This table brings together 11 films that contain indium and reports their ionisation energy and electron affinity, which we compute with r2SCAN in the unnamed plane-wave code.

| crystal | crystal structure | film | ionisation energy (eV) | electron affinity (eV) |
|---|---|---|---|---|
| ScAlIn2N4(010) | Cm | 5.1 Å | 4.94 | 3.717 |
| InAgSe2(110) | I-42d | 12.9 Å | 5.83 | 4.659 |
| InAs(110) | zinc blende | 8.7 Å | 5.15 | 3.986 |
| Al2InN3(11-20) | P3m1 | 8.1 Å | 5.28 | 3.836 |
| GaInAg2Se4(100) | I-4 | 12.0 Å | 5.89 | 5.134 |
| GaInS3(11-20) | R3c | 9.5 Å | 6.78 | 5.278 |
| Al3InBAs5(11-20) | R3m | 3.9 Å | 5.53 | 3.725 |
| Sc2AlInN4(11-20) | R-3m | 4.7 Å | 3.90 | 3.206 |
| AlGa2In2Sb5(11-20) | R3m | 9.0 Å | 4.85 | 3.882 |
| AlGa2In2P5(010) | Cm | 7.9 Å | 5.62 | 3.998 |
| In5AsP3N(010) | Imm2 | 6.1 Å | 4.93 | 4.658 |

The table shows a tendency for the electron affinity to increase along with the ionisation energy. Compare Al3InBAs5(11-20) with In5AsP3N(010): the ionisation energy of Al3InBAs5(11-20), 5.53 eV, exceeds that of In5AsP3N(010), 4.93 eV, yet the electron affinity of Al3InBAs5(11-20), 3.725 eV, is smaller than the 4.658 eV of In5AsP3N(010). Sc2AlInN4(11-20) has the smallest electron affinity of the set and GaInS3(11-20) the largest, with 3.206 eV and 5.278 eV.